For this report I calculated the formation energy and band gap of 7 crystals that contain oxygen with OFR2, using VASP, and the results are collected in the table. The mean atomic mass in the table is not a result of my calculations. It follows directly from the formula of each crystal.

```json
[
  {"crystal": "NbInO4", "structure": "P2/c", "formation energy (eV/atom)": -2.3845, "mean atomic mass (u)": 45.29, "band gap (eV)": 3.3},
  {"crystal": "SrCa3O4", "structure": "Pm-3m", "formation energy (eV/atom)": -2.9467, "mean atomic mass (u)": 33.98, "band gap (eV)": 3.5},
  {"crystal": "NaNbO3", "structure": "P4mm", "formation energy (eV/atom)": -2.5904, "mean atomic mass (u)": 32.78, "band gap (eV)": 1.8},
  {"crystal": "AlAgO2", "structure": "P6_3/mmc", "formation energy (eV/atom)": -2.0490, "mean atomic mass (u)": 41.71, "band gap (eV)": 1.6},
  {"crystal": "Nb2GaInO8", "structure": "P2", "formation energy (eV/atom)": -2.3988, "mean atomic mass (u)": 41.53, "band gap (eV)": 3.2},
  {"crystal": "GaAgO2", "structure": "P6_3/mmc", "formation energy (eV/atom)": -1.3371, "mean atomic mass (u)": 52.40, "band gap (eV)": 0.7},
  {"crystal": "Ca3GaO", "structure": "Pm-3m", "formation energy (eV/atom)": -1.4148, "mean atomic mass (u)": 41.19, "band gap (eV)": 0.0}
]
```

The formation energy ranges from -2.9467 eV/atom for SrCa3O4 to -1.3371 eV/atom for GaAgO2. When I compared the formation energy with the band gap, a higher formation energy was most of the time linked to a smaller band gap. I noticed at least one case that does not fit. With -2.3845 eV/atom, the formation energy of NbInO4 is higher than the -2.5904 eV/atom of NaNbO3, but the band gap of NbInO4 is larger, at 3.3 eV against 1.8 eV.